# Computed transverse speed of sound, bulk modulus, elastic constant C44 and band gap of some crystals of space group R-3m

Using VASP, the transverse speed of sound, bulk modulus, elastic constant C44 and band gap of 16 crystals of space group R-3m were calculated with PBEsol. The results are set out in the table below. Calculations with PBEsol generally underestimate band gaps compared with measurement.

| crystal | transverse speed of sound (km/s) | bulk modulus (GPa) | C44 (GPa) | band gap (eV) |
|---|---|---|---|---|
| CrB3 | 6.266 | 266.23 | 238.20 | 0.00 |
| TaNbC2 | 4.483 | 332.31 | 265.71 | 0.00 |
| ScAlIn2N4 | 4.196 | 203.62 | 100.96 | 1.69 |
| Mg2Ni3B | 3.802 | 152.13 | 63.70 | 0.00 |
| SrSi2 | 3.626 | 60.29 | 41.87 | 0.00 |
| Y3GaN4 | 3.392 | 176.02 | 80.91 | 0.60 |
| Mg | 3.323 | 37.79 | 18.28 | 0.00 |
| Ni2PtSi4 | 3.046 | 180.05 | 86.80 | 0.00 |
| Hf2GaC | 2.914 | 149.42 | 90.65 | 0.00 |
| AlGaAu2O4 | 2.583 | 184.05 | 31.44 | 0.18 |
| Sc3GaH12 | 2.345 | 24.82 | 1.74 | 0.99 |
| PbSnS2 | 2.262 | 60.15 | 52.28 | 0.00 |
| Cd2SeS | 2.253 | 77.75 | 38.44 | 0.00 |
| K4SeS | 2.095 | 18.73 | 10.18 | 2.15 |
| MgAg | 1.886 | 69.69 | 24.84 | 0.00 |
| BaPbO2 | 1.543 | 44.41 | 11.00 | 0.00 |

No crystal in the table exceeds CrB3 in transverse speed of sound, which reaches 6.266 km/s there, and none falls below BaPbO2, at 1.543 km/s. Crystals with a higher transverse speed of sound mostly have a higher elastic constant C44 as well. An exception is Mg: its transverse speed of sound is higher than that of PbSnS2 (3.323 km/s against 2.262 km/s), yet its elastic constant C44 is lower (18.28 GPa against 52.28 GPa). Averaged over the 3 crystals that contain sulfur, the transverse speed of sound is 2.203 km/s. Over the remaining crystals it is 3.339 km/s.